We ran MACE-MPA-0 calculations in MACE for 8 point defects in crystals that contain selenium, and the table gives their maximum shift of a host atom and defect formation energy.

| crystal | crystal structure | defect | max. shift of a host atom (Å) | defect formation energy (eV) |
|---|---|---|---|---|
| Cd2SeS | R3m | Se vacancy, cell of 27 atoms | 0.691 | 2.43 |
| MgZnSe2 | P3m1 | H interstitial, cell of 37 atoms | 0.407 | 1.30 |
| InBiSe3 | – | Se vacancy (next to 3 Bi and 3 In), sheet, cell of 34 atoms | 0.220 | 1.46 |
| Zn2TeSe | P3m1 | Zn vacancy (site 5 of 6), cell of 35 atoms | 0.207 | 2.13 |
| MoTeSe | – | Se-on-Mo antisite, sheet, cell of 36 atoms | 0.437 | 3.22 |
| CdSn4Se5 | I4/m | Se vacancy (next to 1 Cd and 5 Sn), cell of 29 atoms | 1.482 | 1.56 |
| Sn4Pb2Se3S3 | Pm | S-on-Sn antisite (site 4 of 4), cell of 24 atoms | 0.516 | 1.72 |
| InCuSe2 | P-4m2 | Se interstitial, cell of 33 atoms | 1.272 | 1.32 |

Knowing the maximum shift of a host atom of a crystal in this table tells little about its defect formation energy. No crystal here exceeds the defect formation energy of the Se-on-Mo antisite in MoTeSe, which is 3.22 eV, and none falls below that of the H interstitial in MgZnSe2, which is 1.30 eV.

The defects are neutral, and their energies refer to atoms exchanged with the pure elements.